## Table of formation energy and mean nearest-neighbour distance for crystals that contain copper

For 13 crystals that contain copper, formation energy and mean nearest-neighbour distance were computed using PBE in VASP, and the results are collected below. Mean atomic masses come from the formulas, not from the calculations.

| crystal | structure | mean atomic mass (u) | formation energy (eV/atom) | mean nearest-neighbour distance (Å) |
|---|---|---|---|---|
| Na4Tl3Cu | P-4m2 | 96 | -0.02 | 3.1545 |
| CuAuGe2 | P-3m1 | 101 | 0.03 | 2.5789 |
| NiCu2 | C2/m | 62 | 0.02 | 2.5162 |
| Al5Cu3Au2 | C2/m | 72 | -0.26 | 2.5102 |
| FeNi2Cu | P2/m | 59 | 0.04 | 2.4943 |
| Cu2Au2TeSe | Amm2 | 121 | 0.03 | 2.4728 |
| Cu6TeSe5 | P3m1 | 75 | -0.12 | 2.4211 |
| CuInS2 | I-42d | 61 | -0.49 | 2.3778 |
| SrCuSO | Pmmm | 50 | -1.19 | 2.3465 |
| Cu6SbAsS8 | Pm | 52 | -0.21 | 2.3075 |
| Cd2Cu2N | P4/mmm | 73 | 0.38 | 2.2575 |
| InCuIr4O8 | F-43m | 77 | -0.54 | 2.0989 |
| AlCu2B2 | Cmmm | 35 | 0.18 | 2.0208 |

The formation energy ranges from -1.19 eV/atom for SrCuSO to 0.38 eV/atom for Cd2Cu2N. For these entries, formation energy and mean atomic mass appear unrelated. The 3 crystals that contain sulfur have a mean formation energy of -0.63 eV/atom. The others average -0.03 eV/atom.